Net spin moment per atom and ionisation energy across films that contain oxygen

Calculations with PBEsol in VASP gave the net spin moment per atom and ionisation energy listed here. The table holds 12 films that contain oxygen.

| crystal | crystal structure | film | net moment per atom (μB) | ionisation energy (eV) |
|---|---|---|---|---|
| Gd2SO2(0001) | – | 12 Å, S at the surface | 2.800 | 7.3 |
| V2CuO6(100) | P-1 | 10.4 Å | 0.111 | 6.7 |
| VCrO4(110) | Cmcm | 4.6 Å | 0.500 | 6.6 |
| Gd2SeO2(0001) | – | 12 Å, Se at the surface | 2.800 | 6.3 |
| CoAs2O6(10-11) | P-31m | 12.1 Å | 0.333 | 6.1 |
| LiCoPO4(100) | I-4 | 7.1 Å | 0.429 | 5.7 |
| TiCrO4(100) | Pmn2_1 | 8.7 Å | 0.333 | 5.4 |
| TiNbO4(010) | Pnc2 | 9.3 Å | 0.000 | 4.7 |
| Li2MnO2F(010) | Cc | 4.4 Å | 0.667 | 4.1 |
| Gd2O3(11-20) | P-3m1 | 7.4 Å | 2.800 | 4.1 |
| YCrO3(100) | Pnma | 5.5 Å | 0.600 | 3.8 |
| Cs2NiO2(110) | I4/mmm | 12.3 Å | 0.400 | 3.6 |

Group the crystals. 3 of them contain gadolinium, with a mean net spin moment per atom of 2.800 μB. The others give a mean of 0.375 μB. Sorting by ionisation energy gives no clear order in net spin moment per atom. The two look unrelated in this set.